# Density of states near the Fermi level and maximum shift of a host atom of point defects in crystals that contain cobalt

We ran PBEsol calculations in GPAW on 6 point defects in crystals that contain cobalt, and what you see in the table are the resulting density of states near the Fermi level and maximum shift of a host atom.

```
crystal   crystal structure                                                      defect  DOS within 0.4 eV of the Fermi level (states/eV per atom)  max. shift of a host atom (Å)
Co3NiSi8               Pmmm                  Co vacancy (site 1 of 2), cell of 23 atoms                                                       0.25                          0.110
CoNi3Si8               Cmmm  Si vacancy (next to 2 Co, 2 Ni and 6 Si), cell of 23 atoms                                                       0.26                          0.062
CoSi2              fluorite                                Si vacancy, cell of 23 atoms                                                       0.44                          0.017
Al4CoCu              P4/mmm                         Co-on-Al antisite, cell of 24 atoms                                                       0.51                          0.562
MnGa2Co              I4/mmm                         Ga-on-Mn antisite, cell of 32 atoms                                                       0.65                          0.129
V3Co                  Pm-3n                          V-on-Co antisite, cell of 32 atoms                                                       0.98                          0.018
```

If you try to match density of states near the Fermi level against maximum shift of a host atom, nothing systematic comes out here. For density of states near the Fermi level, the two ends are the V-on-Co antisite in V3Co at 0.98 states/eV per atom and the Co vacancy in Co3NiSi8 at 0.25 states/eV per atom.